### Computed bulk modulus, formation energy and shear modulus for crystals that contain iron

Below are 16 crystals that contain iron, each with its bulk modulus, formation energy and shear modulus as calculated with PET-OMat-S in UPET.

| crystal | structure | bulk modulus (GPa) | formation energy (eV/atom) | shear modulus (GPa) |
|---|---|---|---|---|
| NbFeP | half-Heusler | 193.8 | -0.6691 | 100.73 |
| Mg2Fe3Co3C2 | P4mm | 153.6 | -0.0497 | 95.98 |
| FeNi5Pt2 | P4/mmm | 131.1 | -0.1238 | 95.50 |
| FeCo9 | Amm2 | 103.7 | 0.0104 | 90.02 |
| FeCo2Ni | P4mm | 165.0 | -0.0094 | 80.25 |
| Fe4W | I4/m | 140.6 | 0.1137 | 79.46 |
| Al2FeNi5 | I4/mmm | 165.2 | -0.3680 | 75.05 |
| FeNi2C | Cc | 198.6 | 0.0697 | 70.32 |
| MnFe2Ni3 | C2/m | 122.5 | -0.0416 | 70.03 |
| FeCoNiPt | Imm2 | 172.7 | -0.0864 | 69.17 |
| Fe5Ni | C2/m | 152.2 | 0.0175 | 66.14 |
| GaFe2N3 | Imm2 | 180.2 | -0.0719 | 62.81 |
| Fe2Co3Au3 | Pmmm | 163.0 | 0.1299 | 61.43 |
| MnGa2Fe | P4/mmm | 98.7 | -0.0977 | 48.14 |
| FeCoSiGe | P4mm | 170.5 | -0.2149 | 38.03 |
| PrFeS3 | cubic perovskite | 84.7 | -0.9376 | 22.27 |

The highest shear modulus belongs to NbFeP (100.73 GPa), the lowest to PrFeS3 (22.27 GPa). The shear modulus does not follow the bulk modulus in any clear way here.